For 12 crystals that contain potassium, the mean nearest-neighbour distance, band gap and density were calculated with PBE, using VASP, and are collected in the table below.

\begin{tabular}{lrrrr}
\hline
crystal & structure & mean nearest-neighbour distance (Å) & band gap (eV) & density (g/cm³) \\
\hline
KCrS2 & C2/c & 2.4967 & 0.21 & 2.505 \\
KTlAg6Se4 & Cm & 2.7670 & 0.39 & 6.739 \\
KAlSiO4 & P6\_3 & 1.8460 & 4.50 & 2.503 \\
K2BaSi4 & Ima2 & 2.8076 & 1.14 & 2.507 \\
KInCuS3 & Imm2 & 2.4446 & 0.00 & 3.908 \\
KBi2 & cubic Laves & 3.5962 & 0.00 & 6.824 \\
KSb & P2\_1/c & 3.2388 & 0.65 & 3.355 \\
KMgNbWO6 & F-43m & 2.1400 & 0.00 & 5.746 \\
KLiBr2 & P4/mmm & 3.2724 & 3.02 & 3.114 \\
KNa2S3 & Amm2 & 2.5642 & 1.12 & 1.939 \\
K2CuBiCl6 & Fm-3m & 2.7649 & 0.93 & 3.267 \\
KFeS2 & C2/c & 2.4872 & 0.56 & 2.637 \\
\hline
\end{tabular}

There is a general trend in the table. When the density is higher, the band gap is in most cases smaller. The trend does not hold for K2CuBiCl6 and KCrS2. Although K2CuBiCl6 has the higher density, 3.267 g/cm³ compared with 2.505 g/cm³, its band gap of 0.93 eV is larger than that of KCrS2, 0.21 eV. Likewise, the tendency does not hold for KTlAg6Se4 and KInCuS3. KTlAg6Se4 has the higher density of the two (6.739 g/cm³, while KInCuS3 has 3.908 g/cm³), and yet its band gap (0.39 eV) is larger than that of KInCuS3 (0.00 eV). The density ranges from 1.939 g/cm³ for KNa2S3 to 6.824 g/cm³ for KBi2.